**Table of lattice parameter c and volume per atom for crystals of the WC type**

This table collects calculated lattice parameter c and volume per atom for 10 crystals of the WC type. The method throughout is rVV10, and the program is VASP 6.6.1.

| crystal | c (Å) | volume per atom (Å³) |
|---|---|---|
| BN | 2.242 | 6.06 |
| AlN | 2.592 | 9.13 |
| WP | 3.231 | 15.00 |
| FeNi | 4.147 | 11.44 |
| FePd | 4.357 | 14.19 |
| VMn | 4.391 | 12.59 |
| FePt | 4.394 | 14.48 |
| VAl | 4.412 | 14.54 |
| HfV | 4.518 | 18.75 |
| TiV | 4.611 | 15.57 |

The volume per atom ranges from 6.06 Å³ for BN to 18.75 Å³ for HfV. The lattice parameter c and the volume per atom tend to go together here. Where the lattice parameter c is larger, the volume per atom is mostly larger as well. One exception is VMn. Its lattice parameter c is larger than that of WP (4.391 Å against 3.231 Å), yet its volume per atom is smaller (12.59 Å³ against 15.00 Å³). Of the crystals listed, 4 contain vanadium. Their mean volume per atom is 15.36 Å³, while that of the others is 11.72 Å³.